### Crystals that contain bromine: band gap and formation energy

For 7 crystals that contain bromine we tabulate the band gap and formation energy. These are computed results, obtained with PBEsol using the unnamed code.

```
crystal,structure,band gap (eV),formation energy (eV/atom)
CsCaBr3,P6_3/mmc,4.11,-2.1068
Cs4ZrHfI7Br5,P1,1.81,-1.6183
Cs2Pb2IBr2Cl3,Pmm2,1.52,-1.4293
Bi2IBrO2,Pmn2_1,2.06,-1.0770
LiCuIBr,P3m1,1.72,-0.9309
Cu2IBr,P3m1,0.57,-0.2829
Ni2AsBr,P-4m2,0.00,-0.0023
```

The formation energy ranges from -2.1068 eV/atom for CsCaBr3 up to -0.0023 eV/atom for Ni2AsBr. The band gap and the formation energy tend to move in opposite directions: a larger band gap mostly goes with a lower formation energy. The trend does not hold for Bi2IBrO2 and Cs4ZrHfI7Br5. Although the band gap of Bi2IBrO2 is larger (2.06 eV against 1.81 eV), its formation energy of -1.0770 eV/atom is higher than the -1.6183 eV/atom of Cs4ZrHfI7Br5. The 3 crystals that contain caesium have a mean formation energy of -1.7181 eV/atom, the others a mean of -0.5733 eV/atom. Measured band gaps are usually larger than those obtained with PBEsol.